In the following table I have gathered the density and lattice parameter a of 6 crystals with the Heusler structure that contain rhodium, which were obtained from LDA calculations carried out in SIESTA. Since LDA usually gives slightly smaller volumes than measured, the densities obtained with it tend to be slightly too high.

```
crystal  density (g/cm³)   a (Å)
Ga2RhRu             10.8  5.9472
LiIn2Rh              8.7  6.3845
LiGa2Rh              7.9  5.9500
Al2CoRh              7.5  5.7650
Al2CuRh              7.1  5.8980
LiSc2Rh              5.0  6.4079
```

Of all the crystals in the table, Ga2RhRu has the highest density at 10.8 g/cm³, while LiSc2Rh has the lowest density at 5.0 g/cm³. Comparing the density with the lattice parameter a, no clear relation between the two can be seen for these crystals.